Computed density and volume per atom of crystals that contain silicon

This table lists the density and volume per atom of 17 crystals that contain silicon. All values were calculated with PBE in VASP 6.6.1.

```
crystal,structure,density (g/cm³),volume per atom (Å³)
Si2O,Imma,2.12,18.88
MgSi6C6,P1,2.15,15.78
Si7P,R-3m,2.34,20.22
Si3F2,Fmmm,2.47,16.45
ScSiC3,P6/mmm,2.64,13.74
Zn2Si3N,P4/mmm,3.52,17.99
GaSi,zinc blende,3.58,22.68
Si5Ge7,P1,4.04,22.22
MoSi3,Im-3m,4.50,16.63
Ba3Si,Cu3Au type,4.57,39.99
Si3Sn2,P-4m2,4.95,21.60
Mo3Si4,P4/mmm,5.02,18.92
Ti2SiGe2,P-3m1,5.41,16.52
Ti2TaSi3,P6/mmm,6.41,15.59
HfMo3Si3,Pm-3m,6.71,19.47
HfSi2B2,P-1,6.75,12.61
Na2Ta2AlSi,P4mm,6.92,18.51
```

The largest volume per atom belongs to Ba3Si (39.99 Å³). The smallest volume per atom belongs to HfSi2B2 (12.61 Å³). Sort the crystals by the volume per atom, and the density shows no clear pattern.

Remember how density is built. It is mean atomic mass (u) divided by volume per atom (Å³), times 1.6605 to convert to g/cm³. Compare Si2O with Na2Ta2AlSi. The volume per atom is almost equal (18.88 Å³ and 18.51 Å³). The density is not: 2.12 g/cm³ for Si2O, 6.92 g/cm³ for Na2Ta2AlSi.